Computed density, maximum zone-centre phonon frequency without LO shift and band gap for crystals that contain arsenic

Below are N12 values of density, maximum zone-centre phonon frequency without LO shift and band gap for 6 crystals that contain arsenic, all calculated with VASP 6.6.1.

```
crystal     structure  density (g/cm³)  max. phonon at Γ, no LO shift (cm⁻¹)  band gap (eV)
NbAs           I4_1md             8.34                                   284           0.00
Al3SbAs2         Imm2             4.03                                   357           1.07
Al3As2P          Imm2             3.39                                   429           1.48
Al3BiAs2         Imm2             4.86                                   355           0.57
InAs      zinc blende             5.60                                   209           0.00
As2SeO2        I4/mmm             6.29                                   441           0.00
```

A mean band gap of 1.04 eV holds for the 3 crystals that contain aluminium, compared with 0.00 eV for the remaining ones. The band gap is usually smaller where the density is higher.